## A table of surface energy and mean nearest-neighbour distance for films with (101) faces

Calculated values of surface energy and mean nearest-neighbour distance for 9 films with (101) faces are collected in the table. All calculations used PET-MAD-S 1.6 and were run in UPET.

```
crystal       crystal structure    film  surface energy (J/m²)  mean nearest-neighbour distance (Å)
Ta2Ni(101)               I4/mcm   5.6 Å                  3.004                               2.4882
WMoSi4(101)              P4/mmm   5.9 Å                  2.359                               2.5379
NiCu(101)                P4/mmm  12.0 Å                  1.981                               2.4456
Zr2Rh(101)               I4/mcm  10.5 Å                  1.865                               2.6856
Al3Cu2(101)              I4/mmm  10.9 Å                  1.358                               2.5371
NiRuSi4(101)             P4/mmm  12.8 Å                  1.062                               2.3106
MgF2(101)                rutile   7.7 Å                  0.902                               1.9414
CuO(101)               P4_2/mmc   5.1 Å                  0.667                               1.8274
Na2Au(101)               I4/mcm  11.2 Å                  0.419                               2.9017
```

Across the table, the surface energy varies without evident dependence on the mean nearest-neighbour distance. Na2Au(101) has the largest mean nearest-neighbour distance in the table, at 2.9017 Å, and CuO(101) the smallest, at 1.8274 Å.